Below are 14 crystals of three elements. For each, the table gives formation energy, density and density of states near the Fermi level, calculated with TM in VASP.

```
crystal                     formation energy (eV/atom)  density (g/cm³)  DOS within 0.2 eV of the Fermi level (states/eV per atom)
YTaN2 (P6_3/mmc)                               -1.5646            10.28                                                       0.04
BaTiSe3 (cubic perovskite)                     -1.5244             5.53                                                       0.33
TaMoN2 (Pmma)                                  -0.7369            12.25                                                       0.47
LaZnSi (P6_3/mmc)                              -0.6959             5.88                                                       0.73
MnAlNi2 (Heusler)                              -0.4113             7.07                                                       0.68
InNiSn (half-Heusler)                          -0.2556             8.46                                                       0.34
InNiSb (half-Heusler)                          -0.2046             8.38                                                       0.36
WSiGe (F222)                                   -0.1691            11.17                                                       0.40
Fe2CoSn (F-43m)                                -0.0939             9.33                                                       0.70
In3NiAg (P3m1)                                 -0.0881             8.78                                                       0.23
Fe2RuSn (F-43m)                                -0.0560             9.84                                                       0.64
InNiBi (half-Heusler)                          -0.0487            10.02                                                       0.41
PtSiGe (half-Heusler)                          -0.0431             9.92                                                       0.40
Cu3PSe4 (P-43m)                                -0.0091             5.53                                                       0.31
```

Knowing the density of states near the Fermi level of a crystal here does not help predict its density. At the top of the range is LaZnSi, with the highest density of states near the Fermi level: 0.73 states/eV per atom. At the bottom is YTaN2, with 0.04 states/eV per atom.